Crystals of space group P6_3/mmc that contain zinc and their calculated mean nearest-neighbour distance, bulk modulus and formation energy

We take 10 crystals of space group P6_3/mmc that contain zinc and compare their mean nearest-neighbour distance, bulk modulus and formation energy, calculated with PBEsol using VASP 6.6.1. Unlike the other columns, the mean atomic mass is fixed by the formula rather than calculated.

```
crystal   mean atomic mass (u)  mean nearest-neighbour distance (Å)  bulk modulus (GPa)  formation energy (eV/atom)
CsZnBr3                  87.60                               2.8356                15.4                       -1.38
KZnAs                    59.80                               2.7878                35.4                       -0.44
LaZnPd2                 104.28                               2.7232                95.9                       -0.72
MgZn3                    55.11                               2.7094                69.7                       -0.05
LaZnSi                   77.46                               2.6861                84.3                       -0.67
LiZn3                    50.77                               2.6586                70.1                       -0.15
Ti2Zn                    53.70                               2.6175               122.1                       -0.10
Zn3Pt2                  117.26                               2.5374               126.7                       -0.23
ZnMoN2                   47.34                               2.1222               275.5                       -0.44
Zn4Ga2O7                 39.46                               1.9568               164.6                       -1.65
```

Plot mean atomic mass against formation energy for this set and you get a scatter without an obvious trend. Looking at formation energy, the range runs from -1.65 eV/atom for Zn4Ga2O7 up to -0.05 eV/atom for MgZn3.